The table lists the minimum optical phonon frequency, elastic constant C44 and shear modulus of 18 crystals that contain cobalt, calculated with PET-OMat-S in UPET.

```
crystal      structure  min. optical phonon at Γ (cm⁻¹)  C44 (GPa)  shear modulus (GPa)
Zn8Co5           I-43m                             30.0       46.9                43.26
TiAl3Co           P3m1                            153.7       60.7                52.84
MnCo2Pd2           R3m                             59.0       48.7                54.15
LaCoPdSi2        I-4m2                            125.5       79.9                61.25
CoNi7Si4         P-3m1                             78.9       56.3                63.08
Fe5Co6CuPt2       P4mm                             47.3      119.6                67.81
Fe5Co6NiPt2       P4mm                             48.0      120.5                70.43
Mn2GaCoN        P4/mmm                             98.4       70.7                77.38
Mn2Fe5Co3       P4/mmm                             88.2      119.8                81.26
MnCo7           P4/mmm                            141.2      119.0                81.35
FeCo3Ni2          P3m1                             36.5       69.3                82.93
NbAlCoNi          P4mm                            153.4      113.5                83.29
Hf3Co3Si2Ge        P-6                             72.1      121.1                87.19
Co3Ni3Ru2        P-4m2                            133.8      135.3                93.35
AlCo2Ir         P4/mmm                            146.6      170.7               101.69
Co4Rh             R-3m                             81.6       87.3               102.99
TaNb3Co8           R3m                             20.9      105.5               113.00
CoIr2Ru3         P-3m1                             70.6      155.9               178.76
```

As a rule, a higher elastic constant C44 goes with a higher shear modulus in this table. Compare Fe5Co6NiPt2 and Co4Rh: the elastic constant C44 is 120.5 GPa against 87.3 GPa, the shear modulus 70.43 GPa against 102.99 GPa, so Fe5Co6NiPt2 combines a higher elastic constant C44 with a shear modulus that is lower. The elastic constant C44 ranges from 46.9 GPa for Zn8Co5 to 170.7 GPa for AlCo2Ir.